Crystals that contain hydrogen and their densities

Below are 18 crystals that contain hydrogen. The columns give their densities. These values come from PBE calculations in VASP. The mean atomic mass is a property of the formula. The calculations do not produce it.

\begin{tabular}{lrrr}
\hline
crystal & structure & density (g/cm³) & mean atomic mass (u) \\
\hline
Ta3H2 & R-3c & 15.15 & 108.97 \\
CaOs2H & P4/mmm & 10.61 & 105.39 \\
HgH3 & Cu3Au type & 9.42 & 50.90 \\
NiSbH & P6\_3/mmc & 7.93 & 60.49 \\
Cu3H & Pm-3n & 7.13 & 47.91 \\
PbH2O3 & P6mm & 6.38 & 42.87 \\
Sn3H & Fm-3m & 6.35 & 89.28 \\
Sn2H3Br & P4mm & 5.16 & 53.39 \\
Tl3HBr2 & P6/mmm & 4.93 & 128.99 \\
MoH6 & Fm-3m & 4.64 & 14.57 \\
Ti3H2 & P-4m2 & 4.35 & 29.12 \\
Ti4H & P4mm & 3.28 & 38.50 \\
InH3 & Pmmm & 3.07 & 29.46 \\
Rb2ZrH4 & P-4m2 & 2.90 & 38.03 \\
TiH5 & I4/mmm & 2.73 & 8.82 \\
ZrH6 & P4/mmm & 1.67 & 13.90 \\
Na2H & P4/mmm & 1.03 & 15.66 \\
LiH5 & P6/mmm & 0.29 & 2.00 \\
\hline
\end{tabular}

The mean atomic mass mostly grows with the density. A few crystals may break this pattern. HgH3 and Tl3HBr2 go against this tendency. HgH3 has the higher density, 9.42 g/cm³ against 4.93 g/cm³. Yet its mean atomic mass is lower, 50.90 u against 128.99 u. The volume per atom of Tl3HBr2 is 43.44 Å³. For HgH3 it is 8.97 Å³. Density equals mean atomic mass divided by volume per atom. The larger volume outweighs the heavier atoms of Tl3HBr2. This is why Tl3HBr2 is less dense than HgH3.